We calculated elastic constant C13, lattice parameter a and maximum zone-centre phonon frequency without LO shift for 11 crystals of space group R3m that contain phosphorus with PET-MAD-S 1.6+D3(BJ), running UPET. The values follow.

| crystal | C13 (GPa) | a (Å) | max. phonon at Γ, no LO shift (cm⁻¹) |
|---|---|---|---|
| Al8As5P3 | 36.8 | 3.942 | 466 |
| SnPbAsP | 7.0 | 4.076 | 370 |
| SiPbP2 | 3.4 | 3.748 | 517 |
| In5Sb3P2 | 31.3 | 4.406 | 321 |
| Zn2PI | 11.0 | 4.030 | 367 |
| Al2GaIn2P5 | 40.3 | 3.969 | 462 |
| Ga5AsP4 | 36.1 | 3.862 | 386 |
| Al7GaP8 | 40.1 | 3.850 | 488 |
| SnPbBiP | 12.4 | 4.314 | 351 |
| SnPbSbP | 10.0 | 4.244 | 360 |
| SnPbP2 | 5.7 | 3.997 | 372 |

Al2GaIn2P5 has the highest elastic constant C13 in the table, 40.3 GPa. The lowest belongs to SiPbP2, with 3.4 GPa. Across these crystals, maximum zone-centre phonon frequency without LO shift and elastic constant C13 appear unrelated. Mean elastic constant C13: 7.7 GPa for the 5 crystals that contain lead, 32.6 GPa for the others. The elastic constant C13 rises at every step of SnPbAsP 7.0 GPa, SnPbSbP 10.0 GPa, SnPbBiP 12.4 GPa, where a single element is replaced by the next one down its group.